## Crystals of space group Pa-3 compared by lattice parameter a and Poisson's ratio

The table below lists the lattice parameter a and Poisson's ratio of 10 crystals of space group Pa-3. I calculated all values with r2SCAN+D3(BJ) in VASP.

| crystal | a (Å) | Poisson's ratio |
|---|---|---|
| AlSb | 7.52 | 0.2299 |
| HfTe2 | 7.06 | 0.3098 |
| AlAs | 6.93 | 0.2266 |
| TiTe2 | 6.87 | 0.2499 |
| AlP | 6.67 | 0.2316 |
| TiSe2 | 6.28 | 0.3184 |
| TiS2 | 5.97 | 0.3242 |
| RuSe2 | 5.94 | 0.2219 |
| PtS2 | 5.84 | 0.3417 |
| RuS2 | 5.61 | 0.2116 |

If I sort the table by lattice parameter a, AlSb comes out on top at 7.52 Å and RuS2 at the bottom at 5.61 Å. There is no obvious pattern connecting the Poisson's ratio with the lattice parameter a in this set. The lattice parameter a increases step by step as one element moves down its group: TiS2 5.97 Å, TiSe2 6.28 Å, TiTe2 6.87 Å.